## Crystals of space group Pmn2_1: density, volume per atom and formation energy

This update covers 9 crystals of space group Pmn2_1, with the density, volume per atom and formation energy of each calculated with MACE-MPA-0 in MACE 0.3.16.

```
crystal,density (g/cm³),volume per atom (Å³),formation energy (eV/atom)
FeNiB2,7.145,7.9,-0.290
SiGeO4,5.130,8.9,-2.260
TiSnO4,5.506,11.6,-2.477
V2CoRuSi2,6.816,12.9,-0.534
NiPtSi2,9.324,13.8,-0.581
TiCu2Mo,7.960,14.1,0.131
Mn2PtRuSb2,10.046,17.9,-0.063
TiZnCu2S4,3.911,19.6,-0.746
CsRbPb2Br6,4.662,39.6,-1.462
```

The density ranges from 3.911 g/cm³ for TiZnCu2S4 up to 10.046 g/cm³ for Mn2PtRuSb2. Where the density is higher, the formation energy is usually higher too. A case that breaks the pattern is TiSnO4 next to TiZnCu2S4. Its density is higher, 5.506 g/cm³ compared with 3.911 g/cm³, and still its formation energy is lower, -2.477 eV/atom compared with -0.746 eV/atom.